## Maximum zone-centre phonon frequency without LO shift, volume per atom and minimum optical phonon frequency in crystals of space group Amm2 from calculations

Here, 16 crystals of space group Amm2 are listed with their maximum zone-centre phonon frequency without LO shift, volume per atom and minimum optical phonon frequency. Each value was computed with PET-OMat-S in UPET 0.3.1.

| crystal | max. phonon at Γ, no LO shift (cm⁻¹) | volume per atom (Å³) | min. optical phonon at Γ (cm⁻¹) |
|---|---|---|---|
| Ga3InSb2As2 | 219.28 | 28.42 | 34 |
| LaZrCoAu | 172.70 | 21.56 | 35 |
| InNiSn | 156.74 | 19.95 | 56 |
| TaCuS3 | 385.91 | 18.14 | 57 |
| Zr2HfNi3 | 226.92 | 16.51 | 70 |
| Ni2CuAg3Sn2 | 191.53 | 16.36 | 58 |
| Zn2CdSnO4 | 505.48 | 15.93 | -37 |
| KHf2AsO6 | 774.39 | 14.12 | -146 |
| KLaHf2O6 | 755.90 | 14.07 | -26 |
| SnPN3 | 1057.18 | 14.06 | -48 |
| ZrMn2WO8 | 891.31 | 13.93 | -168 |
| Mn2CrNi3P3 | 395.41 | 11.47 | 148 |
| HfTa3CN3 | 710.02 | 11.17 | 99 |
| VMnAl2B2 | 890.78 | 10.57 | 218 |
| TaMnC2 | 764.56 | 9.57 | -78 |
| CoCuBC | 987.10 | 8.32 | 164 |

In most cases, a larger volume per atom goes with a lower maximum zone-centre phonon frequency without LO shift. The trend does not hold for SnPN3 and TaMnC2. SnPN3 has a volume per atom of 14.06 Å³, while TaMnC2 has 9.57 Å³. However, SnPN3 has a maximum zone-centre phonon frequency without LO shift of 1057.18 cm⁻¹, which is higher than the 764.56 cm⁻¹ of TaMnC2. The tendency also fails for KHf2AsO6 and Mn2CrNi3P3. KHf2AsO6 has a volume per atom of 14.12 Å³, while Mn2CrNi3P3 has 11.47 Å³. So KHf2AsO6 has the larger volume per atom. Its maximum zone-centre phonon frequency without LO shift is higher, though, with 774.39 cm⁻¹ against 395.41 cm⁻¹ for Mn2CrNi3P3. I split the table into two groups. The 3 crystals that contain carbon have a mean volume per atom of 9.69 Å³. For the rest, the mean is 16.55 Å³. We wrote imaginary phonon frequencies as negative numbers in the table. Any negative value therefore shows an instability. The structure is then not stable in this form.